**Calculated bulk moduli of crystals of two elements**

For 10 crystals of two elements, the table lists bulk moduli. These are calculated values, obtained with r2SCAN+D4 in the unnamed plane-wave code. The mean atomic masses come straight from the chemical formulae rather than from the calculations.

```
crystal    structure  bulk modulus (GPa)  mean atomic mass (u)
MoPt2           Immm                 301                162.04
ZnTe     zinc blende                  52                 96.49
CoSb       NiAs type                 149                 90.35
NiAs       NiAs type                 152                 66.81
NiTi       CsCl type                 175                 53.28
ZrSi2           Cmcm                 130                 49.13
NiAl       CsCl type                 181                 42.84
Al12W           Im-3                  99                 39.05
CoSi2       fluorite                 202                 38.37
ZrB2       AlB2 type                 246                 37.61
```

The bulk modulus ranges from 52 GPa for ZnTe up to 301 GPa for MoPt2. The bulk modulus and the mean atomic mass seem to vary quite independently of each other in these crystals.